### The density, lattice parameter a and minimum direct gap of crystals of space group P3m1 that contain sulfur from calculation

The 9 crystals of space group P3m1 that contain sulfur in the table were treated with SCAN in VASP 6.6.1, and their density, lattice parameter a and minimum direct gap are given as calculated. The column of mean atomic mass is fixed by the composition and does not depend on the calculations.

| crystal | density (g/cm³) | a (Å) | mean atomic mass (u) | minimum direct gap (eV) |
|---|---|---|---|---|
| Cd3Se2S | 5.3 | 4.2637 | 87.87 | 1.0 |
| Zn3Se2S | 5.0 | 3.9255 | 64.36 | 1.9 |
| Pb2TeS | 7.6 | 4.2901 | 143.51 | 1.1 |
| Zn2TeS | 5.1 | 4.0584 | 72.60 | 0.7 |
| Cd4Se3S | 5.4 | 4.2944 | 89.83 | 1.0 |
| MgCdTeS | 4.3 | 4.3470 | 74.09 | 1.1 |
| Cd2TeS | 5.4 | 4.3747 | 96.12 | 0.4 |
| Mg2TeS | 3.1 | 4.2763 | 52.07 | 2.1 |
| Cd4SeS3 | 5.0 | 4.1915 | 78.10 | 1.2 |

Ordered by mean atomic mass, the crystals fall roughly into the same order of density. The trend does not hold for MgCdTeS relative to Zn3Se2S. The mean atomic mass is higher for MgCdTeS (74.09 u) than for Zn3Se2S (64.36 u), while the density is lower for MgCdTeS (4.3 g/cm³) than for Zn3Se2S (5.0 g/cm³). MgCdTeS has the heavier atoms, yet its density is below that of Zn3Se2S. The cause is the volume per atom, 28.88 Å³ against 21.46 Å³, which enters the density as the denominator under the mean atomic mass. The lowest density, 3.1 g/cm³, belongs to Mg2TeS, and the highest, 7.6 g/cm³, to Pb2TeS.